For 14 crystals with the fcc structure I computed the Young's modulus, elastic constant C44 and lattice parameter a using PBE as implemented in Quantum ESPRESSO. The values are collected below.

| crystal | Young's modulus (GPa) | C44 (GPa) | a (Å) |
|---|---|---|---|
| Re | 467.47 | 214.53 | 3.9144 |
| Rh | 386.67 | 187.10 | 3.8323 |
| Tc | 364.28 | 174.05 | 3.8694 |
| Fe | 332.44 | 183.80 | 3.4796 |
| Ti | 99.36 | 57.92 | 4.1136 |
| Ag | 76.51 | 42.46 | 4.1483 |
| Lu | 65.64 | 32.14 | 4.8655 |
| Sc | 59.17 | 31.59 | 4.6185 |
| Y | 56.79 | 31.30 | 5.0624 |
| Pm | 55.08 | 30.59 | 5.1491 |
| La | 38.15 | 20.12 | 5.2697 |
| Pb | 28.42 | 15.78 | 5.0406 |
| Sn | 16.77 | 15.34 | 4.8253 |
| Li | 14.86 | 11.37 | 4.3269 |

Where the elastic constant C44 is higher, the lattice parameter a tends to be smaller, with some exceptions. Y does not fit this: its elastic constant C44 is higher than that of Li (31.30 GPa against 11.37 GPa), yet its lattice parameter a is larger (5.0624 Å against 4.3269 Å). La has the largest lattice parameter a in the table, 5.2697 Å, and Fe the smallest, 3.4796 Å.